### Computed band gaps of some crystals that contain cadmium

Calculations with LDA in Elk 10.4.9 give the band gaps of the 7 crystals that contain cadmium collected in the table. The calculations use structures that had previously been relaxed with r2SCAN+D3(BJ). The mean atomic mass is not a result of the calculations. It follows directly from the chemical formula.

```
crystal        structure  mean atomic mass (u)  band gap (eV)
CdSnO2              P4mm                  65.8          0.375
Cd3Bi2S2Cl8         C2/m                  73.5          2.583
CdSe           NiAs type                  95.7          0.000
CdSe            wurtzite                  95.7          0.359
CdSe            P6_3/mmc                  95.7          0.000
CdSe         zinc blende                  95.7          0.307
CdSe           rock salt                  95.7          0.000
```

On the whole, the mean atomic mass is lower where the band gap is larger, though the tendency is not without exceptions. The tendency has exceptions. One is Cd3Bi2S2Cl8, which has a larger band gap than CdSnO2 (2.583 eV against 0.375 eV) but a mean atomic mass of 73.5 u, higher than the 65.8 u of CdSnO2.